This table holds the surface energy relative to the bulk and H2, band gap and electron affinity of 10 films with (11-20) faces that contain germanium, calculated with PBE in GPAW 26.7.0.

```
crystal,crystal structure,film,surface energy against bulk and H2 (J/m²),band gap (eV),electron affinity (eV)
Ge3Sn(11-20),R3m,"8.5 Å, H-capped",0.348,0.666,3.848
Ge(11-20),P6_3/mmc,"12.2 Å, H-capped",0.370,0.854,3.560
SiGe2Sn(11-20),R3m,"8.3 Å, H-capped",0.236,0.949,3.632
GeSn3(11-20),P3m1,"6.8 Å, H-capped",0.398,1.200,3.799
SiGe3(11-20),P3m1,"8.0 Å, H-capped",0.290,1.400,3.341
Si2GeSn(11-20),R3m,"6.2 Å, H-capped",0.146,1.420,3.359
SiGe(11-20),P-3m1,"7.9 Å, H-capped",0.225,1.434,3.334
Si3GeSn2(11-20),P3m1,"6.3 Å, H-capped",0.216,1.487,3.320
Ge2Sn(11-20),P-3m1,"4.3 Å, H-capped",0.350,1.526,3.450
Si2Ge(11-20),P3m1,"3.9 Å, H-capped",0.179,2.131,2.940
```

On the whole, the electron affinity is larger where the surface energy relative to the bulk and H2 is higher. One pair that does not fit is Ge(11-20) (surface energy relative to the bulk and H2 0.370 J/m², electron affinity 3.560 eV) and Ge3Sn(11-20) (surface energy relative to the bulk and H2 0.348 J/m², electron affinity 3.848 eV). The surface energy relative to the bulk and H2 of Ge(11-20) is higher, and still its electron affinity is smaller. Likewise, SiGe(11-20) does not follow the trend when set against Si2GeSn(11-20): with 0.225 J/m² its surface energy relative to the bulk and H2 is higher than the 0.146 J/m² of Si2GeSn(11-20), and still its electron affinity is smaller (3.334 eV vs. 3.359 eV). The 6 crystals that contain silicon have a mean surface energy relative to the bulk and H2 of 0.215 J/m², the others one of 0.366 J/m². I get the highest surface energy relative to the bulk and H2 for GeSn3(11-20), at 0.398 J/m², and the lowest surface energy relative to the bulk and H2 for Si2GeSn(11-20), at 0.146 J/m².